### Computed volume per atom, Fermi velocity and density of states near the Fermi level of crystals of the CsCl type

This data set lists the volume per atom, Fermi velocity and density of states near the Fermi level of 10 crystals of the CsCl type, all calculated with SCAN in VASP.

| crystal | volume per atom (Å³) | mean Fermi velocity (×10⁵ m/s) | DOS within 0.2 eV of the Fermi level (states/eV per atom) |
|---|---|---|---|
| ZrOs | 17.288 | 9.7 | 0.2 |
| TaNb | 17.673 | 5.9 | 1.4 |
| GaNi | 11.791 | 7.2 | 0.4 |
| IrSi | 12.834 | 3.5 | 1.1 |
| LiZr | 18.944 | 3.4 | 1.0 |
| FeRh | 13.142 | 3.3 | 0.8 |
| TiRh | 14.653 | 3.6 | 1.4 |
| YRh | 19.777 | 5.2 | 0.5 |
| LuZn | 20.227 | 5.0 | 0.7 |
| LiNb | 15.238 | 5.0 | 0.6 |

Knowing the volume per atom of a crystal in this set does not tell you much about its Fermi velocity. The largest volume per atom in the table belongs to LuZn, at 20.227 Å³. The smallest belongs to GaNi, at 11.791 Å³.